Calculated minimum optical phonon frequency and density of crystals that contain germanium

For this exercise, the minimum optical phonon frequency and density of 14 crystals that contain germanium were calculated with r2SCAN, using the unnamed plane-wave code, and collected in the table below.

| crystal | structure | min. optical phonon at Γ (cm⁻¹) | density (g/cm³) |
|---|---|---|---|
| Ge3N4 | P31c | 118 | 5.2 |
| TiGeO4 | I4_1/a | 138 | 5.4 |
| SiGeSn2O8 | Cmm2 | 147 | 6.3 |
| WMoSiGe | P3m1 | 165 | 10.3 |
| SiGe2 | fluorite | 136 | 5.0 |
| GeSn3 | P-4m2 | 47 | 5.6 |
| Ba2GeO4 | I4/mmm | 104 | 6.6 |
| Ge7Pb | Pmm2 | 43 | 6.0 |
| CaCuGeSe3 | P-6 | -117 | 4.9 |
| Ge3Sn3N8 | R-3m | 134 | 7.0 |
| Ti2ZnGeO6 | R3 | 66 | 5.0 |
| Ge2TeS | P4/mmm | -177 | 5.4 |
| BaSr2MgGe2O8 | P-3m1 | -81 | 5.2 |
| Mg2SiGeO6 | C2/m | 160 | 4.7 |

Knowing the density of a crystal in this set did not tell us much about its minimum optical phonon frequency. The highest density in the table belonged to WMoSiGe, at 10.3 g/cm³, while Mg2SiGeO6 had the lowest density, at 4.7 g/cm³.

We read each negative entry in the phonon table as an imaginary frequency. Such a frequency meant that the structure, as it was built, was not stable.